## Crystals that contain vanadium and their calculated density of states near the Fermi level, density and Fermi velocity

The density of states near the Fermi level, density and Fermi velocity given below for 18 crystals that contain vanadium come from calculations with PBE in VASP 6.6.1.

```
crystal  structure  DOS within 0.2 eV of the Fermi level (states/eV per atom)  density (g/cm³)  mean Fermi velocity (×10⁵ m/s)
TiVSnC        P3m1                                                       0.88             5.49                            1.86
V2Cl          C222                                                       1.03             5.05                            2.30
VAlCoCu       P4mm                                                       0.83             6.71                            2.34
VSnBC         P3m1                                                       0.56             5.96                            2.47
VTlSnC        P3m1                                                       0.62             7.71                            2.48
V2FeSi     Heusler                                                       1.13             6.11                            2.55
ScNbVMo         Pm                                                       1.28             6.91                            2.79
V3Ga          Cmmm                                                       1.13             6.67                            2.83
VBrO2       P4/mmm                                                       0.24             3.98                            2.84
VNiCu         Imm2                                                       0.74             8.07                            3.29
VWSi          I4mm                                                       0.83            10.38                            3.64
TiVAl2      P4/mmm                                                       0.78             4.17                            3.66
V3Mn          Cmmm                                                       0.98             6.82                            3.67
Ta2VMn        P2/m                                                       1.00            12.71                            3.71
Ta3V          Cmmm                                                       1.47            14.33                            3.74
V2N      CdI2 type                                                       0.58             6.04                            3.91
TiVCN          R3m                                                       0.43             5.54                            4.22
TiVCN       P4/mmm                                                       0.56             5.51                            4.67
```

- Across this set, knowing the Fermi velocity of a crystal says little about its density of states near the Fermi level.
- V3Ga and VBrO2 differ little in Fermi velocity, at 2.83 ×10⁵ m/s and 2.84 ×10⁵ m/s, but clearly in density of states near the Fermi level, at 1.13 states/eV per atom and 0.24 states/eV per atom.
- The highest Fermi velocity in the table belongs to TiVCN (P4/mmm), at 4.67 ×10⁵ m/s, while TiVSnC has the lowest, at 1.86 ×10⁵ m/s.
- The 3 crystals that contain nitrogen have a mean Fermi velocity of 4.27 ×10⁵ m/s, compared with 2.94 ×10⁵ m/s for the others.

Some of these crystals exist only on paper, and calculations like these do not show which of them can be made.